## Table of volume per atom and band gap for crystals of space group R3 that contain oxygen

Values of volume per atom and band gap for 12 crystals of space group R3 that contain oxygen are given below. They were computed with VASP 6.6.1 using PBEsol.

| crystal | volume per atom (Å³) | band gap (eV) |
|---|---|---|
| GaCuSiSnO6 | 10.193 | 0.00 |
| TiAlGa2O6 | 9.694 | 0.00 |
| Fe3TeO6 | 10.844 | 0.00 |
| Mn3WO6 | 10.953 | 0.64 |
| HfTiMn2O6 | 11.147 | 1.32 |
| HfZn2PbO6 | 11.847 | 1.50 |
| Li16TaNbP8O | 15.688 | 1.78 |
| SrCe2PbO6 | 16.110 | 1.91 |
| AlBi3O6 | 13.985 | 2.17 |
| NaV2HO6 | 10.757 | 2.19 |
| Ti3WPb3O12 | 17.554 | 3.35 |
| La5ScO9 | 15.500 | 3.77 |

- The data show a general tendency for band gap to increase as volume per atom increases.
- The tendency does not hold for HfZn2PbO6 compared with NaV2HO6. Although HfZn2PbO6 has the larger volume per atom (11.847 Å³, against 10.757 Å³ for NaV2HO6), its band gap of 1.50 eV is smaller than the 2.19 eV of NaV2HO6.
- Volume per atom ranges from 9.694 Å³ for TiAlGa2O6 to 17.554 Å³ for Ti3WPb3O12.
- For the 3 entries that contain lead, the mean volume per atom is 15.170 Å³. It is 12.085 Å³ for all other entries.
- For Fe3TeO6 and NaV2HO6, volume per atom is nearly the same, 10.844 Å³ and 10.757 Å³. Band gap, at 0.00 eV and 2.19 eV, is clearly different.

The data say nothing about whether the crystals can be prepared. Some of them are purely hypothetical.